### Calculated minimum optical phonon frequency, effective electron mass and maximum zone-centre phonon frequency without LO shift of crystals of space group R3m

The minimum optical phonon frequency, effective electron mass and maximum zone-centre phonon frequency without LO shift listed here for 13 crystals of space group R3m are calculated values (r2SCAN+rVV10, VASP 6.6.1).

```
crystal    min. optical phonon at Γ (cm⁻¹)  electron mass (mₑ)  max. phonon at Γ, no LO shift (cm⁻¹)
MgHgS2                                 -26               0.115                                 365.2
HgPbS2                                  18               0.263                                 315.9
HgSnS2                                  21               0.245                                 306.3
GaInSe3                                 38               0.123                                 290.8
BiSbTe2S                                39               0.103                                 204.8
GaInSe2                                 46               0.120                                 268.7
ScSbTeSe2                               48               0.606                                 260.1
InBSbP                                  66               0.312                                 684.8
GaBAsP                                 105               0.305                                 718.5
MoTeSe                                 139               0.599                                 320.9
MoSe2                                  170               0.619                                 351.8
MoS2                                   287               0.662                                 468.8
BN                                     762               0.483                                1364.0
```

Crystals with a higher minimum optical phonon frequency tend to have a larger effective electron mass. The tendency fails for BiSbTe2S compared with HgPbS2. Its minimum optical phonon frequency is higher (39 cm⁻¹ against 18 cm⁻¹), but its effective electron mass is smaller (0.103 mₑ against 0.263 mₑ). The effective electron mass ranges from 0.103 mₑ for BiSbTe2S to 0.662 mₑ for MoS2. If the table is split, the 3 crystals that contain molybdenum come to a mean effective electron mass of 0.627 mₑ, the rest to 0.268 mₑ. The phonon table gives imaginary frequencies with a minus sign. Their presence means that the structure is not stable in this form.